Here are 11 point defects in crystals that contain platinum, each with its maximum shift of a host atom and outward shift of the neighbours as calculated with r2SCAN in VASP.

```
crystal	crystal structure	defect	max. shift of a host atom (Å)	mean outward shift of neighbours (Å)
LiAl2Pt	Heusler	Al vacancy, cell of 31 atoms	0.572	-0.24
Hf2PtIrSi2	Pmc2_1	Si vacancy (site 2 of 2), cell of 23 atoms	0.221	-0.08
CaScPt4	F-43m	Pt-on-Sc antisite, cell of 24 atoms	0.209	-0.02
PtO2	Pnnm	Pt vacancy, cell of 23 atoms	0.191	-0.03
Ga3Pt5	Cmmm	Pt vacancy (next to 6 Ga and 6 Pt), cell of 31 atoms	0.159	-0.06
TiPt7Si8	Pm	Si vacancy (site 2 of 8), cell of 31 atoms	0.144	0.01
SrPt2	cubic Laves	Pt vacancy, cell of 23 atoms	0.075	0.03
ScPtSb	half-Heusler	Sc-on-Sb antisite, cell of 24 atoms	0.064	-0.06
CuPt	R-3m	Pt-on-Cu antisite, cell of 32 atoms	0.056	0.03
Pt8Si3Ge	C2/m	Ge-on-Si antisite (site 2 of 2), cell of 24 atoms	0.054	0.05
PdPt3S4	Fmmm	Pd-on-Pt antisite (site 2 of 2), cell of 24 atoms	0.011	0.01
```

On the whole, the maximum shift of a host atom drops as the outward shift of the neighbours rises, though not in every case. The Pt-on-Sc antisite in CaScPt4 and the Sc-on-Sb antisite in ScPtSb are an exception. The Pt-on-Sc antisite in CaScPt4 has a larger outward shift of the neighbours than the Sc-on-Sb antisite in ScPtSb (-0.02 Å and -0.06 Å), but a larger maximum shift of a host atom (0.209 Å and 0.064 Å). The range of maximum shift of a host atom runs from 0.011 Å for the Pd-on-Pt antisite in PdPt3S4 up to 0.572 Å for the Al vacancy in LiAl2Pt.